## Table of densities for crystals of space group P4/mmm that contain oxygen

Calculations with r2SCAN+D3(BJ)-ATM in the unnamed plane-wave code were carried out for 12 crystals of space group P4/mmm that contain oxygen, and the resulting densities are collected in the table. The mean atomic mass in the table is not a result of the calculations but follows directly from the formula.

```
crystal     density (g/cm³)  mean atomic mass (u)
Sr2HfNbO6              6.68                    54
Sr2CaTi3O9             4.76                    34
Ba2NbBiO6              7.12                    67
Ba2ZrHfO6              7.26                    64
Sr2CaRu3O9             6.11                    44
SrCaO2                 4.29                    40
KLaZr2O6               5.40                    46
K3Ta2NbO9              6.26                    48
Sr2CaHf3O9             7.19                    60
Ba2NbAlO6              6.37                    49
SrCuO2                 5.84                    46
Ba2AlSbO6              6.76                    52
```

The lowest density is obtained for SrCaO2 (4.29 g/cm³) and the highest density for Ba2ZrHfO6 (7.26 g/cm³). Density and mean atomic mass follow each other loosely: the crystals with a higher density are mostly those with a higher mean atomic mass.

A counterexample is given by Sr2CaRu3O9 and KLaZr2O6. Although Sr2CaRu3O9 has the higher density (6.11 g/cm³ against 5.40 g/cm³), a lower mean atomic mass is obtained for it (44 u against 46 u). That KLaZr2O6 is less dense than Sr2CaRu3O9 despite its heavier atoms comes down to volume. Each atom of KLaZr2O6 occupies 14.025 Å³, each atom of Sr2CaRu3O9 only 12.003 Å³, and since density is mean atomic mass over volume per atom, this difference decides the result. Of the crystals listed, 3 contain hafnium. Their mean density is 7.04 g/cm³, against 5.88 g/cm³ for the remainder.